This entry covers 6 crystals that contain hydrogen. Their band gap and maximum zone-centre phonon frequency without LO shift were calculated with PBEsol, using the unnamed code.

```
crystal  structure  band gap (eV)  max. phonon at Γ, no LO shift (cm⁻¹)
Li2HIO        Pnma          4.326                                3498.6
ThCu2H2     P6/mmm          0.000                                 967.5
KZnInH6      P-6m2          1.162                                1741.8
CaH2      fluorite          0.000                                 935.8
PbH2          Pnma          0.784                                1346.3
ZnPb2H6     I4/mmm          0.000                                1309.0
```

The maximum zone-centre phonon frequency without LO shift is highest for Li2HIO, with 3498.6 cm⁻¹. It is lowest for CaH2, with 935.8 cm⁻¹. The maximum zone-centre phonon frequency without LO shift and the band gap tend to rise together. Some crystals do not follow this.